The table below lists the minimum optical phonon frequency and band gap of 10 crystals that contain gallium. I calculate all values with PBE in VASP.

```
crystal,structure,min. optical phonon at Γ (cm⁻¹),band gap (eV)
GaAlN2,Pm,117.1,2.7
LiGaO2,Cmmm,71.3,2.7
GaAlN2,R3m,177.6,2.5
Lu2GaInO6,P-6m2,-55.9,2.1
AlGaInP3,Imm2,75.5,1.4
AlGa2Cu3O6,C2/m,87.2,1.1
YGaP2,P-4m2,68.2,0.3
Ga3B2SbAs4,R3m,37.8,0.0
Mn3GaN,Pm-3m,179.6,0.0
Ga3Ag2,P-3m1,42.9,0.0
```

Here the minimum optical phonon frequency and the band gap seem unrelated, at least in any way the table makes clear. Lu2GaInO6 has the lowest minimum optical phonon frequency, -55.9 cm⁻¹, and Mn3GaN the highest, 179.6 cm⁻¹. The mean minimum optical phonon frequency is 158.1 cm⁻¹ among the crystals that contain nitrogen (there are 3) and 46.7 cm⁻¹ among the others.

In this table, a negative frequency stands for an imaginary one. Wherever a negative value shows up, the structure is not stable in this form. The calculations do not tell us whether every one of these crystals can be made, and some are known only on paper.